PBE+U calculations in SIESTA give the mean nearest-neighbour distance, ionisation energy and minimum direct gap shown below for 7 films that contain oxygen.

```
crystal,crystal structure,film,mean nearest-neighbour distance (Å),ionisation energy (eV),minimum direct gap (eV)
BiVO4(110),I4_1/amd,10.5 Å,1.84,7.5,2.64
TiO2(010),Pnma,7.5 Å,1.85,7.5,3.42
Cu2O(111),Pn-3m,5.0 Å,1.87,5.3,0.98
HfTiO4(100),I-4m2,7.8 Å,1.93,6.6,3.41
ZrTiO4(100),–,"8 Å, O at the surface",1.94,6.6,3.42
Zr2Ti2SO7(100),–,"8 Å, S at the surface",1.98,7.2,3.11
Zr2Ti2SeO7(100),–,"8 Å, Se at the surface",1.99,7.0,2.87
```

Sorting by the ionisation energy gives no clear trend in the minimum direct gap.